The table below covers 12 crystals that contain silicon. For each one it gives the density, Debye temperature and elastic constant C33 as I computed them with GFN1-xTB in tblite 0.8.0. As a caveat, this kind of calculation can't tell which of these crystals can be made, and a few exist only on paper.

| crystal | structure | density (g/cm³) | elastic Debye temperature (K) | C33 (GPa) |
|---|---|---|---|---|
| SiC2 | P3m1 | 3.06 | 1113.6 | 621.2 |
| TiSi4C5 | I-4m2 | 3.24 | 791.6 | 269.5 |
| Si9Sn2C | P3 | 3.36 | 437.0 | 195.7 |
| Si7Ge5 | P3m1 | 3.38 | 394.6 | 155.7 |
| Si6SnPb | P-42m | 4.07 | 301.7 | 106.2 |
| ZrSi4GeN8 | I-4 | 4.11 | 531.2 | 199.2 |
| NbSi3Ge3C | R3m | 4.50 | 231.4 | 142.1 |
| Si3Ge4Sn2C | R3m | 4.67 | 274.7 | 131.6 |
| Si4Ge2PbC3 | I-4m2 | 5.11 | 467.1 | 175.8 |
| Si4PbC5 | I-4 | 5.19 | 685.9 | 295.1 |
| Si5PbN8 | R-3m | 5.59 | 815.6 | 422.7 |
| Co6PdPtSi8 | R3 | 7.35 | 390.3 | 201.6 |

In general, the elastic constant C33 and the Debye temperature go up together here. Where the elastic constant C33 is higher, the Debye temperature tends to be higher too. One case that doesn't fit is Co6PdPtSi8 compared with Si4Ge2PbC3. The elastic constant C33 of Co6PdPtSi8 is 201.6 GPa and that of Si4Ge2PbC3 is 175.8 GPa, but the Debye temperature of Co6PdPtSi8 (390.3 K) is lower than the 467.1 K of Si4Ge2PbC3. SiC2 has the highest elastic constant C33 in the table at 621.2 GPa, and Si6SnPb has the lowest elastic constant C33 at 106.2 GPa.